Table of surface energy and minimum direct gap for films that contain tellurium

Each row gives surface energy and minimum direct gap for one of 12 films that contain tellurium. The numbers were calculated with r2SCAN, using VASP.

```
crystal           crystal structure    film  surface energy (J/m²)  minimum direct gap (eV)
RbInTe2(101)                 I4/mcm   5.6 Å                   0.15                    2.382
CdPb4Te4S(11-20)                R3m   4.4 Å                   0.17                    1.603
SnPbTeSe(100)                P4/nmm   4.4 Å                   0.18                    1.460
ZnHgTeSe(11-20)                P3m1  12.9 Å                   0.20                    0.979
Sn3Te2Se(11-20)               P-3m1   8.7 Å                   0.21                    0.881
SnPb2Te2Se(100)                Imm2   8.9 Å                   0.25                    0.740
PbTe(11-20)               NiAs type   9.0 Å                   0.27                    1.290
MgZnTe2(11-20)                 P3m1   8.8 Å                   0.29                    2.764
Mg5Te3Se2(100)                 C2/m   4.6 Å                   0.31                    2.245
Na2TeO3(100)                   Pma2  15.9 Å                   0.41                    3.611
ThBaTe4(110)                   C2/m   5.7 Å                   0.42                    1.435
La2SbTe3(100)                P4/nmm   8.8 Å                   0.61                    0.371
```

The highest surface energy in the table belongs to La2SbTe3(100), at 0.61 J/m². The lowest belongs to RbInTe2(101), at 0.15 J/m². In these crystals, surface energy and minimum direct gap do not appear to be related in any clear way.